This entry records formation energy, band gap and minimum optical phonon frequency for 12 crystals that contain oxygen. None of the values are measured: each comes from a vdW-DF-C09 calculation in SIESTA.

| crystal | structure | formation energy (eV/atom) | band gap (eV) | min. optical phonon at Γ (cm⁻¹) |
|---|---|---|---|---|
| Ba2TaAlO6 | Fm-3m | -3.5003 | 3.57 | 143.6 |
| Li2TaNbO6 | R-3 | -2.8779 | 2.75 | -82.0 |
| Ca2TiSnO6 | Fm-3m | -2.8512 | 3.24 | -227.7 |
| ScAlIn2O6 | R3 | -2.6102 | 2.48 | 149.4 |
| Li2NbSbO6 | R-3 | -2.2584 | 2.44 | 88.0 |
| ScGaCu2O4 | P-3m1 | -2.0062 | 1.02 | 43.4 |
| BaSnO2 | P4/nmm | -1.9475 | 1.73 | -130.5 |
| MgGe2SnO7 | C2 | -1.9235 | 2.20 | -59.6 |
| ZnGe2SnO7 | C2 | -1.6462 | 1.82 | -57.9 |
| IrO2 | rutile | -1.0395 | 0.00 | 152.3 |
| CuO | wurtzite | -0.5340 | 0.00 | 66.3 |
| AgIO4 | I-42m | 0.0260 | 0.00 | 77.5 |

Sorting by minimum optical phonon frequency does not bring the band gap into any recognisable order here. Minimum optical phonon frequency hardly separates ScAlIn2O6 from IrO2 (149.4 cm⁻¹ and 152.3 cm⁻¹), whereas band gap does so clearly (2.48 eV and 0.00 eV). Imaginary phonon frequencies are shown in the table as negative values. Any such value means the structure is unstable in the form given.